Formation energy and maximum atomic spin moment across crystals that contain platinum

For each of 16 crystals that contain platinum, the table shows the formation energy and maximum atomic spin moment. These are calculated values (PBE, VASP 6.6.1).

```json
[
  {"crystal": "MnAlPt2", "structure": "Heusler", "formation energy (eV/atom)": -0.689, "max. spin moment of an atom (μB)": 3.76},
  {"crystal": "TiPdPt2", "structure": "P4mm", "formation energy (eV/atom)": -0.481, "max. spin moment of an atom (μB)": 0.30},
  {"crystal": "HfCo2Pt2", "structure": "I4/mmm", "formation energy (eV/atom)": -0.376, "max. spin moment of an atom (μB)": 1.73},
  {"crystal": "Co2Ni2PtSi3", "structure": "Pm", "formation energy (eV/atom)": -0.308, "max. spin moment of an atom (μB)": 0.82},
  {"crystal": "CoPt7GeSn3", "structure": "Pm", "formation energy (eV/atom)": -0.268, "max. spin moment of an atom (μB)": 0.57},
  {"crystal": "VPt2Si2Ge", "structure": "Fmmm", "formation energy (eV/atom)": -0.196, "max. spin moment of an atom (μB)": 2.16},
  {"crystal": "MnFeNi4Pt2", "structure": "C2/m", "formation energy (eV/atom)": -0.184, "max. spin moment of an atom (μB)": 3.44},
  {"crystal": "MnCoNi3Pt3", "structure": "P4mm", "formation energy (eV/atom)": -0.116, "max. spin moment of an atom (μB)": 3.51},
  {"crystal": "Fe3Co2Pt", "structure": "Cmmm", "formation energy (eV/atom)": -0.049, "max. spin moment of an atom (μB)": 2.86},
  {"crystal": "MnCo2Pt", "structure": "Pmm2", "formation energy (eV/atom)": -0.047, "max. spin moment of an atom (μB)": 3.13},
  {"crystal": "Fe2Ni5Pt3", "structure": "P4/mmm", "formation energy (eV/atom)": -0.031, "max. spin moment of an atom (μB)": 2.85},
  {"crystal": "Fe2Co6Ni6PdPt", "structure": "I4mm", "formation energy (eV/atom)": -0.020, "max. spin moment of an atom (μB)": 2.78},
  {"crystal": "Fe5Pd3Pt2", "structure": "R-3m", "formation energy (eV/atom)": -0.006, "max. spin moment of an atom (μB)": 3.11},
  {"crystal": "Fe5Pt2Os", "structure": "Cmmm", "formation energy (eV/atom)": -0.002, "max. spin moment of an atom (μB)": 2.67},
  {"crystal": "Fe2Co2Au3Pt", "structure": "P4mm", "formation energy (eV/atom)": 0.023, "max. spin moment of an atom (μB)": 3.02},
  {"crystal": "Fe2PtBC", "structure": "Cmcm", "formation energy (eV/atom)": 0.169, "max. spin moment of an atom (μB)": 1.49}
]
```

MnAlPt2 has the largest maximum atomic spin moment in the table, at 3.76 μB. TiPdPt2 has the smallest maximum atomic spin moment, at 0.30 μB. Sorting by formation energy leaves the maximum atomic spin moment scattered without a visible pattern.